# Calculated density, lattice parameter a and degree of spin polarisation near the Fermi level for crystals of space group P-43m

Below you'll find the density, lattice parameter a and degree of spin polarisation near the Fermi level of 8 crystals of space group P-43m. Everything was calculated in Quantum ESPRESSO 7.5 at the PBEsol level.

| crystal | density (g/cm³) | a (Å) | degree of spin polarisation (%) |
|---|---|---|---|
| Tl4MoS4 | 7.183 | 6.2214 | 3 |
| Mg4OsN4 | 5.112 | 4.8142 | 17 |
| MnInF4 | 3.808 | 4.7500 | 49 |
| InRuF4 | 4.133 | 4.8947 | 85 |
| Mg4VN4 | 3.114 | 4.7751 | 99 |
| KVCu3S4 | 3.684 | 5.6911 | 100 |
| CrInF4 | 3.306 | 4.9592 | 100 |
| KMnCu3S4 | 3.774 | 5.6639 | 100 |

Degree of spin polarisation near the Fermi level and density mostly pull in opposite directions in this table. It doesn't hold for KVCu3S4 compared with Mg4VN4. Its degree of spin polarisation near the Fermi level is higher (100 % against 99 %), yet its density, at 3.684 g/cm³, is higher than that of Mg4VN4, at 3.114 g/cm³.